We start from a table of 6 point defects in crystals that contain cobalt. For each one it gives the gap between filled and empty levels, substitution energy and maximum atomic spin moment, as calculated with r2SCAN in VASP.

```
crystal,crystal structure,defect,gap between filled and empty levels (eV),substitution energy (eV),max. spin moment of an atom (μB)
CoSi,P2_13,"Mn-doped, cell of 32 atoms",0.000,1.1,3.655
Cr2CoO4,spinel,"In-doped, cell of 28 atoms",0.000,0.8,2.942
CoCu2SnS4,I-42m,"Fe-doped, cell of 32 atoms",0.239,0.0,3.309
CoH4Cl2O2,C2/m,"Fe-doped, cell of 36 atoms",0.325,-0.2,3.629
Li4Co3OF8,Cm,"Fe-doped, cell of 48 atoms",0.442,-0.3,3.791
Zn2Co3O8,P6_3mc,"Mg-doped, cell of 26 atoms",0.470,-2.5,0.688
```

If we order the crystals by substitution energy, the gap between filled and empty levels mostly falls along the list.

We consider neutral defects only, with energies given for atoms exchanged with the pure elements.